Calculations with WC in FLEUR gave minimum direct gaps for 10 crystals that contain cadmium, as tabulated below. All structures had been relaxed with PBE before these calculations. The mean atomic mass needs no calculation. It is fixed by the formula.

\begin{tabular}{lrrr}
\hline
crystal & structure & minimum direct gap (eV) & mean atomic mass (u) \\
\hline
Na6CdCl8 & Fm-3m & 4.03 & 35.6 \\
Cd4SiSnO8 & F-43m & 0.35 & 51.7 \\
MgHf2CdO6 & R3 & 3.46 & 59.0 \\
ZnCdSeS & Pmm2 & 0.73 & 72.2 \\
K6CdCl8 & Fm-3m & 4.10 & 42.0 \\
CdS & P6\_3mc & 0.91 & 72.2 \\
Sr3CdF8 & Pm-3m & 4.79 & 43.9 \\
Li6CdCl8 & Fm-3m & 4.05 & 29.2 \\
Cd2GeSnO6 & R3 & 0.59 & 51.2 \\
ZnCd2Se3 & I-4m2 & 0.45 & 87.9 \\
\hline
\end{tabular}

Mean atomic mass generally runs against minimum direct gap: crystals whose minimum direct gap is larger mostly have a lower mean atomic mass. Compare ZnCdSeS and Cd4SiSnO8: ZnCdSeS has the larger minimum direct gap (0.73 eV, 0.35 eV), yet its mean atomic mass of 72.2 u is higher than that of Cd4SiSnO8, 51.7 u. Of all entries, Sr3CdF8 shows the largest minimum direct gap and Cd4SiSnO8 the smallest: 4.79 eV against 0.35 eV.